For 18 crystals that contain lanthanum we calculated the band gap, formation energy and volume per atom with PW91, using SIESTA 5.4.2. The results are collected in the table below.

```
crystal      structure  band gap (eV)  formation energy (eV/atom)  volume per atom (Å³)
LaScO3            Pnma           3.90                      -3.759                  13.5
Ba2LaTaO6          R-3           3.61                      -3.339                  16.4
KLaHf2O6        P4/mmm           3.39                      -3.374                  14.1
LaScO3          I4/mcm           3.31                      -3.712                  13.4
La4Hf3TiO14       R-3m           3.26                      -3.590                  14.1
La2HfTiO7         Imma           3.07                      -3.525                  13.8
LaTaPb2O6          R-3           2.75                      -2.488                  15.9
LaTaSn2O6          R-3           2.32                      -2.453                  15.6
LaVN2F2           Imma           1.33                      -2.305                  16.7
La2AgAu4Pb        R-3m           0.00                      -0.558                  23.2
LaPd2As2        P4/mmm           0.00                      -0.837                  20.4
SrLaNiO4          Cmcm           0.00                      -2.508                  13.2
LaHfCoAu          Amm2           0.00                      -0.269                  21.2
LiLaAg2         P4/mmm           0.00                      -0.126                  23.1
Sr2LaTaO6       P4/mmm           0.00                      -2.875                  16.5
LiLa3Ag4         Im-3m           0.00                      -0.135                  25.4
RbLaCuO3          Imm2           0.00                      -1.903                  16.0
LaNbCoAu          Amm2           0.00                       0.002                  21.2
```

LaNbCoAu shows the highest formation energy (0.002 eV/atom) and LaScO3 (Pnma) the lowest (-3.759 eV/atom). Crystals with a larger volume per atom generally have a higher formation energy as well.

La4Hf3TiO14 and SrLaNiO4 depart from this pattern: with 14.1 Å³ against 13.2 Å³, La4Hf3TiO14 has the larger volume per atom, yet its formation energy of -3.590 eV/atom is lower than the -2.508 eV/atom found for SrLaNiO4. The same holds for Ba2LaTaO6 relative to LaTaSn2O6. Although the volume per atom of Ba2LaTaO6 (16.4 Å³) is larger than that of LaTaSn2O6 (15.6 Å³), the formation energy of Ba2LaTaO6 (-3.339 eV/atom) is lower than that of LaTaSn2O6 (-2.453 eV/atom). The 11 crystals that contain oxygen have a mean formation energy of -3.048 eV/atom, compared with -0.604 eV/atom for the remainder.